The table that follows gathers 6 films that contain hafnium together with their electron affinity and band gap. The values are not measured but calculated, with TPSS as implemented in VASP. The geometries come from an earlier relaxation with PBEsol.

| crystal | crystal structure | film | electron affinity (eV) | band gap (eV) |
|---|---|---|---|---|
| Y2HfGeO7(010) | Cm | 9.3 Å | 1.8 | 3.98 |
| HfO2(100) | – | 7 Å, O at the surface | 1.9 | 3.84 |
| ZrHfO4(110) | I4_1/a | 3.6 Å | 2.3 | 3.83 |
| HfTiO4(100) | Pmn2_1 | 5.8 Å | 3.3 | 4.28 |
| Hf3Se2O4(101) | – | 9 Å, Se at the surface | 4.5 | 1.40 |
| HfTiTeO3(001) | – | 7 Å, Te at the surface | 4.6 | 0.56 |

The electron affinity ranges from 1.8 eV for Y2HfGeO7(010) to 4.6 eV for HfTiTeO3(001). Looking down the table, I see that the crystals with a larger electron affinity mostly show a smaller band gap. A counterexample: HfTiO4(100) (electron affinity 3.3 eV, band gap 4.28 eV) and HfO2(100) (electron affinity 1.9 eV, band gap 3.84 eV). The electron affinity of HfTiO4(100) is larger, yet its band gap is larger.